What follows is a table of 11 crystals of three elements with their formation energy and volume per atom. None of the values is measured. All were calculated at the PET-MAD-S 1.6 level using UPET 0.3.1.

| crystal | formation energy (eV/atom) | volume per atom (Å³) |
|---|---|---|
| Al3In4As7 (C2) | -0.47 | 25.88 |
| In2CuS4 (spinel) | -0.61 | 20.82 |
| HfTiC2 (P6_3mc) | -0.56 | 13.04 |
| Cu3SeC (Amm2) | 0.51 | 12.60 |
| Cu3AuSn4 (C2) | -0.02 | 19.78 |
| Nb4MoN5 (Immm) | -0.96 | 10.72 |
| Al2B3P5 (R3m) | -0.30 | 14.91 |
| NbSe2F (Amm2) | -1.25 | 27.68 |
| ZrVSi2 (Immm) | -0.32 | 15.69 |
| Ag3SbTe4 (C2/m) | -0.07 | 27.18 |
| TaWN2 (P3m1) | -0.51 | 12.37 |

The largest volume per atom in the table belongs to NbSe2F, at 27.68 Å³, and the smallest to Nb4MoN5, at 10.72 Å³. The volume per atom and the formation energy do not appear to be connected in any evident way here. A close match in volume per atom does not guarantee one in formation energy. NbSe2F and Ag3SbTe4, at 27.68 Å³ and 27.18 Å³, have formation energies of -1.25 eV/atom and -0.07 eV/atom.